## Grüneisen parameter, refractive index and Poisson's ratio of crystals of space group I4mm

Using VASP 6.6.1 with PBEsol, we obtained the Grüneisen parameter, refractive index and Poisson's ratio of 7 crystals of space group I4mm, listed in the table below.

| crystal | Grüneisen parameter at 300 K | long-wavelength refractive index | Poisson's ratio |
|---|---|---|---|
| K4Li4Te3S | 1.38 | 2.099 | 0.24 |
| K4Li4SeS3 | 1.36 | 1.961 | 0.24 |
| K4Li4Se3S | 1.36 | 2.007 | 0.24 |
| Sr4H4Br3Cl | 1.61 | 2.002 | 0.25 |
| K4Li4TeS3 | 1.40 | 1.995 | 0.24 |
| Sr4H4BrCl3 | 1.63 | 1.952 | 0.26 |
| K4Mg4SbP3 | 1.20 | 2.557 | 0.23 |

Crystals with a higher Poisson's ratio mostly have a larger Grüneisen parameter as well. Of all entries, Sr4H4BrCl3 has the largest Grüneisen parameter, 1.63, and K4Mg4SbP3 the smallest, 1.20.